# Crystals of space group P-6m2: volume per atom, density and formation energy

We start from a table of 9 crystals of space group P-6m2. The columns give the volume per atom, density and formation energy, which were obtained from PBEsol calculations run in GPAW. Unlike the other columns, the mean atomic mass was not calculated with the method above but worked out from the formula.

```json
[
  {"crystal": "AlW6SiC4", "volume per atom (Å³)": 12.10, "density (g/cm³)": 13.793, "mean atomic mass (u)": 101, "formation energy (eV/atom)": 0.09},
  {"crystal": "In7Sb", "volume per atom (Å³)": 25.63, "density (g/cm³)": 7.496, "mean atomic mass (u)": 116, "formation energy (eV/atom)": 0.02},
  {"crystal": "V6GeSn", "volume per atom (Å³)": 14.19, "density (g/cm³)": 7.271, "mean atomic mass (u)": 62, "formation energy (eV/atom)": -0.13},
  {"crystal": "In2Ag3Au3", "volume per atom (Å³)": 17.86, "density (g/cm³)": 13.299, "mean atomic mass (u)": 143, "formation energy (eV/atom)": -0.13},
  {"crystal": "HgPb5S6", "volume per atom (Å³)": 30.13, "density (g/cm³)": 6.562, "mean atomic mass (u)": 119, "formation energy (eV/atom)": -0.38},
  {"crystal": "SrAlPt", "volume per atom (Å³)": 24.27, "density (g/cm³)": 7.062, "mean atomic mass (u)": 103, "formation energy (eV/atom)": -0.74},
  {"crystal": "TiMo2N3", "volume per atom (Å³)": 9.73, "density (g/cm³)": 8.013, "mean atomic mass (u)": 47, "formation energy (eV/atom)": -0.98},
  {"crystal": "CsSr2AsCl2", "volume per atom (Å³)": 33.12, "density (g/cm³)": 3.794, "mean atomic mass (u)": 76, "formation energy (eV/atom)": -1.71},
  {"crystal": "SiGeO4", "volume per atom (Å³)": 19.33, "density (g/cm³)": 2.358, "mean atomic mass (u)": 27, "formation energy (eV/atom)": -2.11}
]
```

The volume per atom ranges from 9.73 Å³ for TiMo2N3 up to 33.12 Å³ for CsSr2AsCl2. Here the two properties run against each other: where the volume per atom is larger, the density is usually lower. Compare In7Sb and SiGeO4. In7Sb has the larger volume per atom, 25.63 Å³ against 19.33 Å³. But its density, 7.496 g/cm³, is higher than the 2.358 g/cm³ of SiGeO4. In7Sb takes up more room per atom than SiGeO4, yet it is denser. Its atoms are simply heavier on average, 116 u compared with 27 u.